**Table: maximum shift of a host atom, density of states near the Fermi level and outward shift of the neighbours for point defects in crystals that contain copper**

We look at 14 point defects in crystals that contain copper in this table. The columns hold the maximum shift of a host atom, density of states near the Fermi level and outward shift of the neighbours. Every value was calculated with VASP using PBEsol.

| crystal | crystal structure | defect | max. shift of a host atom (Å) | DOS within 0.4 eV of the Fermi level (states/eV per atom) | mean outward shift of neighbours (Å) |
|---|---|---|---|---|---|
| TiVIn3Cu3 | P4mm | V vacancy, cell of 31 atoms | 0.361 | 0.66 | -0.11 |
| LuCu5 | I-4m2 | Cu vacancy (16-fold site), −2% biaxial strain in the (001) plane, cell of 23 atoms | 0.045 | 0.46 | 0.02 |
| CuTe | – | Te-on-Cu antisite, sheet, cell of 32 atoms | 1.372 | 0.42 | 0.11 |
| Al6Cu2Ru | P-3m1 | Al-on-Ru antisite, cell of 36 atoms | 0.165 | 0.34 | 0.15 |
| ZnCu6Ge | P-6m2 | Cu vacancy (site 2 of 2), cell of 23 atoms | 0.099 | 0.32 | -0.03 |
| AlCu3 | Cu3Au type | Al vacancy, cell of 31 atoms | 0.043 | 0.30 | -0.04 |
| CuAu3 | Cu3Au type | Cu vacancy, cell of 31 atoms | 0.015 | 0.28 | -0.02 |
| Al5Cu4Ir | P4/m | Al vacancy (8-fold site), cell of 29 atoms | 0.221 | 0.27 | -0.22 |
| Al5CuWMo | P4/mmm | Mo vacancy, cell of 31 atoms | 0.146 | 0.25 | -0.02 |
| ZrCuSiAs | P4/nmm | Cu-on-As antisite, cell of 32 atoms | 0.045 | 0.24 | -0.01 |
| Ca2Cu6P5 | I4/mmm | P vacancy (site 3 of 3), cell of 25 atoms | 0.138 | 0.24 | -0.05 |
| CaCuP | P6_3/mmc | Ca vacancy, cell of 23 atoms | 0.074 | 0.22 | -0.02 |
| Al2CuS4 | – | Cu vacancy, sheet, cell of 27 atoms | 2.464 | 0.22 | 0.73 |
| SrCuP | P6_3/mmc | Sr vacancy, cell of 23 atoms | 0.069 | 0.21 | -0.02 |

Start with the extremes. The Cu vacancy in Al2CuS4 has the largest outward shift of the neighbours in the table, at 0.73 Å. The Al vacancy in Al5Cu4Ir has the smallest, at -0.22 Å. Now compare maximum shift of a host atom and outward shift of the neighbours. In this table there is no clear relation between them.